### Computed electron affinity, surface energy and ionisation energy of selected films that contain ruthenium

The data set contains 8 films that contain ruthenium. For each, the electron affinity, surface energy and ionisation energy were calculated with PBE, using Quantum ESPRESSO 7.5.

| crystal | crystal structure | film | electron affinity (eV) | surface energy (J/m²) | ionisation energy (eV) |
|---|---|---|---|---|---|
| MgRuN2(11-20) | R3m | 8.2 Å | 3.68 | 0.5 | 3.787 |
| Sr2RuMoO6(100) | I4/m | 11.2 Å | 3.83 | 1.1 | 4.016 |
| Sr2HfRuO6(100) | I4/m | 8.5 Å | 4.17 | 1.2 | 4.269 |
| PdRuGe2(100) | P2_1 | 9.8 Å | 4.35 | 0.9 | 4.422 |
| RuTe2(001) | Pa-3 | 6.5 Å | 4.43 | 0.8 | 4.758 |
| RuGeS(100) | Pmn2_1 | 5.9 Å | 4.48 | 1.3 | 4.570 |
| RuP4(001) | P-1 | 18.8 Å | 4.65 | 1.4 | 5.067 |
| RuTeSe(100) | Pmn2_1 | 9.9 Å | 4.86 | 1.1 | 4.892 |

The ionisation energy ranges from 3.787 eV for MgRuN2(11-20) to 5.067 eV for RuP4(001). In general, a larger electron affinity is accompanied by a higher ionisation energy, with some exceptions. One case that departs from this is RuGeS(100), whose electron affinity of 4.48 eV exceeds the 4.43 eV of RuTe2(001), while its ionisation energy of 4.570 eV is lower than the 4.758 eV of RuTe2(001).